Formation energy, volume per atom and density for a set of crystals of space group I4mm

This table holds 6 crystals of space group I4mm. Each row gives the formation energy, volume per atom and density, calculated with r2SCAN+D3(BJ) in VASP.

\begin{tabular}{lrrr}
\hline
crystal & formation energy (eV/atom) & volume per atom (Å³) & density (g/cm³) \\
\hline
MgSn3O4 & -1.698 & 16.800 & 5.49 \\
BaAl2AuGe & -0.612 & 22.001 & 6.96 \\
CdCu2SnO4 & -0.869 & 12.402 & 7.07 \\
BaAuSi2Ge & -0.418 & 21.070 & 7.30 \\
Hg2ICl & -0.580 & 31.997 & 7.31 \\
BaIn2AuGe & -0.608 & 25.472 & 8.30 \\
\hline
\end{tabular}

The formation energy and the density tend to rise together. A higher formation energy usually goes with a higher density. An exception is BaAuSi2Ge against BaIn2AuGe: BaAuSi2Ge has the higher formation energy of the two (−0.418 eV/atom against −0.608 eV/atom), yet its density of 7.30 g/cm³ is lower than that of BaIn2AuGe (8.30 g/cm³). The formation energy ranges from −1.698 eV/atom for MgSn3O4 to −0.418 eV/atom for BaAuSi2Ge. The 3 crystals that contain germanium have a mean formation energy of −0.546 eV/atom. The others have a mean of −1.049 eV/atom.